For 17 crystals of two elements, density and volume per atom were calculated with LAK in VASP 6.6.1 and are given in the table. The mean atomic mass was derived from the formula alone.

| crystal | density (g/cm³) | volume per atom (Å³) | mean atomic mass (u) |
|---|---|---|---|
| LiMg (P-6m2) | 1.202 | 21.59 | 15.6 |
| VN (rock salt) | 6.063 | 8.89 | 32.5 |
| GaN (R-3m) | 5.566 | 12.49 | 41.9 |
| CoSi (P2_13) | 6.726 | 10.74 | 43.5 |
| AlAs (NiAs type) | 4.617 | 18.32 | 51.0 |
| In2O3 (P-3m1) | 7.212 | 12.78 | 55.5 |
| SiGe3 (P3m1) | 4.411 | 23.15 | 61.5 |
| GaCo (CsCl type) | 8.897 | 12.01 | 64.3 |
| RuSi (P2_13) | 8.025 | 13.36 | 64.6 |
| LaN (rock salt) | 6.626 | 19.16 | 76.5 |
| PbS2 (Fd-3m) | 5.485 | 27.38 | 90.4 |
| Nb3Sb (Pm-3n) | 8.561 | 19.42 | 100.1 |
| ZrTe (NiAs type) | 7.274 | 24.98 | 109.4 |
| RuSb2 (Pnnm) | 8.438 | 22.61 | 114.9 |
| Cs3Sb (Fm-3m) | 4.281 | 50.47 | 130.1 |
| HgSe (zinc blende) | 7.360 | 31.54 | 139.8 |
| YBi2 (Cmce) | 8.621 | 32.55 | 169.0 |

A tendency showed between volume per atom and mean atomic mass: the two mostly rose together. The comparison of LiMg with GaCo ran the other way. With 21.59 Å³ against 12.01 Å³, LiMg had the larger volume per atom, yet its mean atomic mass of 15.6 u was lower than the 64.3 u of GaCo.